The following table contains calculated values of volume per atom and band gap for 12 crystals that contain tin. The calculations were carried out in the unnamed code with r2SCAN+rVV10. It should be kept in mind that the mean atomic mass follows from the formula and is not a result of the calculations.

```
crystal             volume per atom (Å³)  mean atomic mass (u)  band gap (eV)
La2SnPbO2 (P4mm)                    23.5                 106.0            0.0
Sn3TeS2 (I4/mmm)                    26.9                  91.3            0.0
TiSi3SnC3 (P3m1)                    13.9                  35.9            0.0
Sr2NbSnO6 (P4/mmm)                  13.3                  48.3            0.0
SnSb2Te2Se2 (R3m)                   29.9                 110.8            0.2
CdCu2SnTe4 (I-42m)                  29.7                 108.6            0.2
Si2GeSn (P31m)                      23.9                  61.9            0.4
Ge3SnO4 (I4mm)                      14.6                  50.1            0.8
CdSnO2 (P4/nmm)                     15.7                  65.8            1.0
SnSeS (C2/m)                        24.7                  76.6            1.2
MgSnO2 (P4mm)                       17.3                  43.8            1.8
SnSiO3 (P2/c)                       13.1                  39.0            2.7
```

For SnSb2Te2Se2, the volume per atom is largest in the table, at 29.9 Å³. For SnSiO3, it is smallest, at 13.1 Å³. When the crystals are compared in pairs, the one with the larger volume per atom usually also has the higher mean atomic mass. The trend does not hold everywhere. Compared with La2SnPbO2, SnSeS has a larger volume per atom (24.7 Å³ against 23.5 Å³), but its mean atomic mass is lower (76.6 u against 106.0 u). A second case of this kind is given by MgSnO2 and Ge3SnO4. The volume per atom is 17.3 Å³ for MgSnO2 and 14.6 Å³ for Ge3SnO4, so it is larger for MgSnO2. The mean atomic mass, however, is 43.8 u for MgSnO2 and 50.1 u for Ge3SnO4, which means that it is lower for MgSnO2.